Net spin moment per atom and work function computed for films that contain manganese

We calculated the net spin moment per atom and work function of 10 films that contain manganese with PBE, using GPAW. The results are listed below.

| crystal | crystal structure | film | net moment per atom (μB) | work function (eV) |
|---|---|---|---|---|
| MnGaGe(100) | P4/nmm | 3.9 Å | 1.07 | 4.39 |
| MnNiTe2(10-10) | P-3m1 | 7.0 Å | 0.86 | 4.60 |
| Nb3Mn3Sn2As4(10-10) | – | 9 Å, Sn at the surface | 0.83 | 4.52 |
| Nb3Mn3As4P2(10-10) | – | 9 Å, P at the surface | 0.86 | 4.71 |
| MnTe2(001) | Pa-3 | 10.1 Å | 1.11 | 4.65 |
| NbMn(010) | – | 11 Å, Mn at the surface | 0.42 | 4.40 |
| Mn3Bi2P(10-10) | – | 11 Å, P at the surface | 1.78 | 4.59 |
| NbMnGe2Sn2(100) | – | 8 Å, Sn at the surface | 0.34 | 4.41 |
| MnP(001) | – | 9 Å, P at the surface | 0.91 | 4.94 |
| MnFe4(111) | – | 8 Å, Mn at the surface | 2.77 | 3.69 |

Sorting the rows by work function leaves the net spin moment per atom without any recognisable pattern.